The Fermi velocity and mean nearest-neighbour distance given here for 9 crystals that contain hafnium came from revPBE calculations run in GPAW.

```json
[
  {"crystal": "Hf2Pd", "structure": "I4/mmm", "mean Fermi velocity (×10⁵ m/s)": 4.320, "mean nearest-neighbour distance (Å)": 2.9099},
  {"crystal": "Hf2ZnSi", "structure": "P4/mmm", "mean Fermi velocity (×10⁵ m/s)": 4.698, "mean nearest-neighbour distance (Å)": 2.8707},
  {"crystal": "HfTaMo2", "structure": "P4/mmm", "mean Fermi velocity (×10⁵ m/s)": 4.483, "mean nearest-neighbour distance (Å)": 2.8287},
  {"crystal": "HfWSi", "structure": "I4mm", "mean Fermi velocity (×10⁵ m/s)": 4.129, "mean nearest-neighbour distance (Å)": 2.7187},
  {"crystal": "HfTaC2", "structure": "P4/mmm", "mean Fermi velocity (×10⁵ m/s)": 7.952, "mean nearest-neighbour distance (Å)": 2.2845},
  {"crystal": "HfTaCN", "structure": "P3m1", "mean Fermi velocity (×10⁵ m/s)": 4.758, "mean nearest-neighbour distance (Å)": 2.2455},
  {"crystal": "HfTiN2", "structure": "P4/mmm", "mean Fermi velocity (×10⁵ m/s)": 6.990, "mean nearest-neighbour distance (Å)": 2.2179},
  {"crystal": "HfWC", "structure": "P3m1", "mean Fermi velocity (×10⁵ m/s)": 2.225, "mean nearest-neighbour distance (Å)": 2.1993},
  {"crystal": "HfMoC", "structure": "P3m1", "mean Fermi velocity (×10⁵ m/s)": 2.067, "mean nearest-neighbour distance (Å)": 2.1957}
]
```

In this set, the Fermi velocity did not follow the mean nearest-neighbour distance in any clear way. The mean Fermi velocity was 5.731 ×10⁵ m/s for the 3 crystals that contain tantalum and 4.072 ×10⁵ m/s for the rest.